Calculated with PBE in GPAW, the change in volume per atom and distance to the site's neighbours of 12 point defects in crystals that contain aluminium are collected in the table below.

| crystal | crystal structure | defect | change in volume (%) | mean distance to neighbours (Å) |
|---|---|---|---|---|
| SrAl4 | I4/mmm | Ca-doped, cell of 25 atoms | -1.01 | 3.48 |
| CaAl2 | cubic Laves | 25% La | 1.35 | 3.38 |
| AlTlAsP | P3m1 | 12.5% Sn | 1.11 | 2.74 |
| AlSb | wurtzite | 25% Ge | 1.90 | 2.71 |
| AlGa5As6 | Cm | 6.67% Sn | 2.32 | 2.66 |
| BaAl4 | I4/mmm | 5% Si | -0.48 | 2.65 |
| AlGaSbAs | Pmm2 | 12.5% Ti, −3% biaxial strain in the (001) plane | 0.75 | 2.60 |
| MgAl2Ir | Heusler | Cu-doped, cell of 32 atoms | -0.91 | 2.58 |
| Al2Ga3As5 | Imm2 | Zn-doped, cell of 30 atoms | -0.29 | 2.47 |
| AlAs | zinc blende | 12.5% Zn | -0.23 | 2.47 |
| Al3Ga3SbAs5 | P3m1 | 16.7% Si | -0.17 | 2.45 |
| AlAuO2 | P6_3/mmc | Zn-doped, cell of 32 atoms | 0.98 | 2.07 |

For these crystals, knowing the change in volume per atom says little about the distance to the site's neighbours. Of all entries, Ca-doped SrAl4 shows the largest distance to the site's neighbours and Zn-doped AlAuO2 the smallest, with 3.48 Å and 2.07 Å respectively.